**Crystals of space group Pmm2: Fermi velocity and net spin moment per atom**

The table below lists the Fermi velocity and net spin moment per atom of 10 crystals of space group Pmm2, calculated with PBE in GPAW.

```
crystal	mean Fermi velocity (×10⁵ m/s)	net moment per atom (μB)
KTiSeO	1.69	0.2
KTiSO	1.79	0.2
KTiTeO	1.87	0.3
YHf2V	2.20	0.4
ZrCrS2	2.49	0.5
Co2NiCu	2.56	1.0
Co2NiRh	2.70	1.2
Co3Ir	2.76	1.3
MnAuIr2	2.77	0.8
Co3Rh	2.88	1.4
```

The net spin moment per atom and the Fermi velocity show a broad tendency to go together. Crystals with a larger net spin moment per atom mostly also have a higher Fermi velocity. A counterexample is provided by Co2NiRh and MnAuIr2. The former has the larger net spin moment per atom, 1.2 μB as opposed to 0.8 μB, but the lower Fermi velocity, 2.70 ×10⁵ m/s as opposed to 2.77 ×10⁵ m/s. Separating out the 4 crystals that contain cobalt gives a mean net spin moment per atom of 1.2 μB for this subset and 0.4 μB for the others. Calculations of this kind do not show whether all of these crystals can be made. Some of them exist only on paper.